We calculated the electron–phonon coupling constant and elastic constant C12 of 16 crystals that contain vanadium with PBEsol, using the unnamed plane-wave code, and collected the results in the table below.

```
crystal          electron–phonon coupling λ  C12 (GPa)
VMoC (P3m1)                            0.29      119.8
TaVMoC2 (R3m)                          0.89      132.7
TaVC (P3m1)                            0.16      149.2
VSiGe (P4/nmm)                         0.23      154.8
V2Ga (I4/mmm)                          0.39      161.0
Ta2VMoC2 (P3m1)                        0.34      163.2
ZrVB2 (P4/mmm)                         0.33      171.4
V3Mo2 (R-3m)                           0.37      175.9
VSi2 (I4/mmm)                          0.23      175.9
TaVC2 (R3m)                            0.56      177.9
HfVB2 (P4/mmm)                         0.32      180.8
TaVN2 (P-6m2)                          0.22      199.1
NbVMo2 (P4/mmm)                        0.29      213.8
Nb3VCN3 (P3m1)                         0.26      219.0
ZrVC2 (P-6m2)                          0.30      221.8
TaVN (P4/nmm)                          0.38      239.9
```

The electron–phonon coupling constant does not follow the elastic constant C12 in any clear way. Compare VSi2 and TaVC2. Their elastic constant C12 is nearly equal, 175.9 GPa and 177.9 GPa, while their electron–phonon coupling constant clearly differs, 0.23 and 0.56. Whether every one of these crystals can actually be made is beyond what these calculations show. Some exist only on paper.